The density of states near the Fermi level and change in volume per atom of 12 point defects in crystals that contain aluminium were computed with r2SCAN. The unnamed code was used for all runs, and the table shows the results.

```
crystal    crystal structure                                                                defect  DOS within 0.4 eV of the Fermi level (states/eV per atom)  change in volume (%)
Al5Mo                   R-3c                                                              3.33% Ga                                                      0.230                   0.0
AlMoB                   Cmcm                                                                 10% W                                                      0.203                   0.0
TiTaAl2                 P2/m                                            Sn-doped, cell of 36 atoms                                                      0.790                   1.1
MnAl12                  Im-3                                            Co-doped, cell of 52 atoms                                                      0.282                  -0.1
CaAl2            cubic Laves                                            Pb-doped, cell of 48 atoms                                                      0.446                   1.2
TiAl2W3C2               P3m1                                            Mo-doped, cell of 32 atoms                                                      0.425                   0.0
AlPt3                 P4/mbm                                            Ga-doped, cell of 32 atoms                                                      0.512                   0.2
AlRh               CsCl type                                                                25% Pt                                                      0.422                   2.4
AlRu               CsCl type                                             W-doped, cell of 64 atoms                                                      0.681                   0.6
LiAlSi                P4/nmm                                                                25% Cd                                                      0.200                   2.6
Al3Cu2                 P-3m1  Ge-doped, +1.6% biaxial strain in the (0001) plane, cell of 45 atoms                                                      0.265                   0.3
Al4CoAg                 R-3m                                            Pd-doped, cell of 24 atoms                                                      0.437                   1.8
```

Across these crystals, the change in volume per atom says little about the density of states near the Fermi level. The density of states near the Fermi level is highest for Sn-doped TiTaAl2 (0.790 states/eV per atom) and lowest for LiAlSi with 25% Cd (0.200 states/eV per atom).